Calculations with the unnamed code at the r2SCAN+rVV10 level yielded the lattice parameter a and effective electron mass reported below for 9 crystals of space group P4mm.

\begin{tabular}{lrr}
\hline
crystal & a (Å) & electron mass (mₑ) \\
\hline
Ba2GeSnF8 & 4.27 & 0.67 \\
Sr2ZrPbO6 & 4.17 & 0.25 \\
Ca2GeSnF8 & 4.12 & 0.72 \\
Sr2ZrSnO6 & 4.10 & 0.34 \\
Ba3HfTi2O9 & 4.06 & 0.70 \\
ZnPbO2 & 3.95 & 0.71 \\
CaSnO2 & 3.90 & 0.32 \\
MgSn3O4 & 3.82 & 0.47 \\
YCuCl2F2 & 3.74 & 0.45 \\
\hline
\end{tabular}

In this set of crystals, knowing the lattice parameter a gives little indication of the effective electron mass. The largest effective electron mass in the table is found for Ca2GeSnF8, at 0.72 mₑ, and the smallest for Sr2ZrPbO6, at 0.25 mₑ. With lattice parameters a of 4.12 Å and 4.10 Å, Ca2GeSnF8 and Sr2ZrSnO6 are nearly alike in this respect, whereas their effective electron masses, 0.72 mₑ and 0.34 mₑ, are clearly not.